The table below lists the density of states near the Fermi level and work function of 6 films that contain ruthenium, calculated with PBE in CP2K. Before these calculations, all structures were relaxed using LDA.

```
crystal         crystal structure    film  DOS within 0.2 eV of the Fermi level (states/eV per atom)  work function (eV)
VRuO4(010)                 P2_1/c   9.5 Å                                                      0.631                5.20
RhRu2(001)                   C2/c   6.4 Å                                                      1.425                5.20
Co4Ru3(100)                  C2/m  12.4 Å                                                      1.617                4.73
Al6NiRu(11-20)              P-6m2  10.4 Å                                                      0.309                4.69
TaRuO4(100)                  Cmmm  12.8 Å                                                      0.657                4.67
RuWN2(11-20)                 P3m1   5.6 Å                                                      0.653                4.25
```

In this table there is no clear relation between the work function and the density of states near the Fermi level.